## Results for point defects in crystals that contain oxygen: maximum shift of a host atom, defect formation energy and outward shift of the neighbours

Below are maximum shift of a host atom, defect formation energy and outward shift of the neighbours for 17 point defects in crystals that contain oxygen. These are calculated values, obtained with PET-OMat-S in UPET 0.3.1.

```
crystal       crystal structure                                                                        defect  max. shift of a host atom (Å)  defect formation energy (eV)  mean outward shift of neighbours (Å)
Al3InO6                      R3                                           Al-on-In antisite, cell of 40 atoms                            0.2                         −3.52                                 −0.16
SnSiO4                     Cmmm  Si-on-Sn antisite, −1.5% biaxial strain in the (010) plane, cell of 24 atoms                            0.2                         −3.46                                 −0.16
LaYAl2O6                    R32                                            Y-on-La antisite, cell of 40 atoms                            0.1                          0.01                                 −0.11
LiNbO3                      R-3                                           Nb-on-Li antisite, cell of 40 atoms                            0.2                          2.40                                 −0.08
BaSr2Ti2SnO9               P3m1                             Ti-on-Sr antisite (site 1 of 2), cell of 30 atoms                            0.5                          2.43                                 −0.02
BaSrZrHfO6               P4/mmm                                           Hf-on-Zr antisite, cell of 40 atoms                            0.0                         −0.48                                 −0.01
ScZnInO4                    R3m                                           Zn-on-In antisite, cell of 28 atoms                            0.1                          2.40                                  0.00
HfSiO4                 I4_1/amd                                           Si-on-Hf antisite, cell of 36 atoms                            0.3                          6.97                                  0.00
LiO                    P6_3/mmc                                    Li vacancy (site 2 of 2), cell of 31 atoms                            0.1                          3.36                                  0.02
NaLiNb2O6                    R3                                                  Li vacancy, cell of 39 atoms                            0.1                          3.88                                  0.12
ZnSnO3                      R32                                                  Zn vacancy, cell of 39 atoms                            0.2                          5.46                                  0.13
LiTi2InO6                    R3                                                  In vacancy, cell of 39 atoms                            0.5                          7.89                                  0.13
MgSnO3                      R-3                                                  Mg vacancy, cell of 39 atoms                            0.2                          8.90                                  0.14
Mg3ZnO4                    Cmmm                                    Mg vacancy (site 1 of 2), cell of 31 atoms                            0.2                          7.02                                  0.15
GeSnO4                   Pmn2_1                                                  Ge vacancy, cell of 23 atoms                            0.4                         10.79                                  0.15
La2Ti2O7                  Fd-3m                                                  Ti vacancy, cell of 43 atoms                            0.4                         14.94                                  0.32
ScAlCu2O4                  P2/m                                                  Al vacancy, cell of 31 atoms                            0.4                          7.94                                  0.34
```

In most cases, the crystal with the larger outward shift of the neighbours also has the higher defect formation energy. The Hf-on-Zr antisite in BaSrZrHfO6 and the Nb-on-Li antisite in LiNbO3 go against this tendency. The Hf-on-Zr antisite in BaSrZrHfO6 has the larger outward shift of the neighbours of the two (−0.01 Å against −0.08 Å). Yet its defect formation energy is lower: −0.48 eV against 2.40 eV.

Only neutral defects are considered. The reference for exchanged atoms is the pure elements.